**Calculated values of bulk modulus and density for crystals of space group Im-3m**

The table collects the calculated bulk modulus and density of 8 crystals of space group Im-3m, obtained with LDA as implemented in GPAW 26.7.0.

```
crystal   bulk modulus (GPa)  density (g/cm³)
Nb7Au                  204.1           10.420
Se3S                    90.4            5.600
Ta3Mo5                 265.1           13.500
Mg4AuRh3               131.8            8.523
Al3Ru4Si               249.2            8.435
Sc3Al4Ni                96.2            3.751
Al4Co3Os               221.2            8.458
SeS3                    98.1            4.170
```

A broad positive relation between bulk modulus and density is seen: the crystals with a higher bulk modulus mostly show a higher density. Counter to the trend, Al3Ru4Si shows a density of 8.435 g/cm³, which is lower than the 10.420 g/cm³ found for Nb7Au, even though Al3Ru4Si has the higher bulk modulus (249.2 GPa against 204.1 GPa).